Sheets that contain indium and their layer spacing, mean nearest-neighbour distance and energy above the bulk

The table below lists the layer spacing, mean nearest-neighbour distance and energy above the bulk of 9 sheets that contain indium. All values were calculated with PET-OMAD-S+D3(BJ) in UPET.

```
crystal         form  layer spacing (Å)  mean nearest-neighbour distance (Å)  energy above the bulk (J/m²)
Zn2In2S5    2 layers             15.021                               2.3603                          0.96
In2S3       3 layers              8.675                               2.5548                          0.54
Al2GaInSe6  2 layers              8.440                               2.4197                          0.66
In2TeSe     2 layers              8.254                               2.7149                          0.50
InSe        2 layers              8.118                               2.6259                          0.50
In3Se2S     2 layers              8.002                               2.5685                          0.50
In8Se5S3    2 layers              7.990                               2.5611                          0.50
InS         3 layers              7.782                               2.5082                          0.48
GaInS2      2 layers              7.647                               2.4182                          0.48
```

Crystals with a larger layer spacing generally also had a higher energy above the bulk. An exception to this tendency was In2S3: its layer spacing was larger than that of Al2GaInSe6 (8.675 Å against 8.440 Å), yet its energy above the bulk was lower (0.54 J/m² against 0.66 J/m²). The layer spacing was largest for Zn2In2S5, at 15.021 Å, and smallest for GaInS2, at 7.647 Å.